# Crystals that contain sulfur: calculated mean nearest-neighbour distance, minimum direct gap and density

We have now completed AM05 calculations in ABINIT for 6 crystals that contain sulfur, and the table below gives the resulting mean nearest-neighbour distance, minimum direct gap and density for each of them.

```
crystal              mean nearest-neighbour distance (Å)  minimum direct gap (eV)  density (g/cm³)
BeS (wurtzite)                                      2.10                      5.1              2.4
PbS (rock salt)                                     2.96                      0.3              7.7
CdS (wurtzite)                                      2.53                      1.2              4.8
Rb2S (antifluorite)                                 3.38                      2.4              2.8
ZnS (zinc blende)                                   2.32                      2.2              4.2
Li2S (antifluorite)                                 2.46                      4.3              1.7
```

The highest density in the table belongs to PbS (7.7 g/cm³), and the lowest to Li2S (1.7 g/cm³). Looking across the table, the density and the minimum direct gap mostly move in opposite directions, so that a higher density usually comes with a smaller minimum direct gap. The comparison between BeS and Li2S runs the other way. Although the density of BeS is higher, at 2.4 g/cm³ against 1.7 g/cm³, its minimum direct gap is larger, at 5.1 eV against 4.3 eV.